Calculations with r2SCAN in VASP gave the Debye temperature, Young's modulus and lattice parameter a of 6 crystals of space group P-42m that contain arsenic, which are listed in the table.

| crystal | elastic Debye temperature (K) | Young's modulus (GPa) | a (Å) |
|---|---|---|---|
| In4SbAs2P | 241 | 69 | 6.1763 |
| Al4Bi2SbAs | 266 | 79 | 6.1324 |
| In4SbAsP2 | 256 | 75 | 6.1147 |
| Al4SbAs2P | 397 | 107 | 5.7528 |
| Ga4SbAs2P | 343 | 112 | 5.7345 |
| Al4SbAsP2 | 425 | 111 | 5.6963 |

In most pairs of crystals, the one with the larger lattice parameter a had the lower Debye temperature. Al4Bi2SbAs and In4SbAsP2 did not fit this. The lattice parameter a of Al4Bi2SbAs was larger (6.1324 Å against 6.1147 Å), but its Debye temperature, 266 K, was higher than the 256 K of In4SbAsP2. The largest lattice parameter a in the table belonged to In4SbAs2P (6.1763 Å), the smallest to Al4SbAsP2 (5.6963 Å).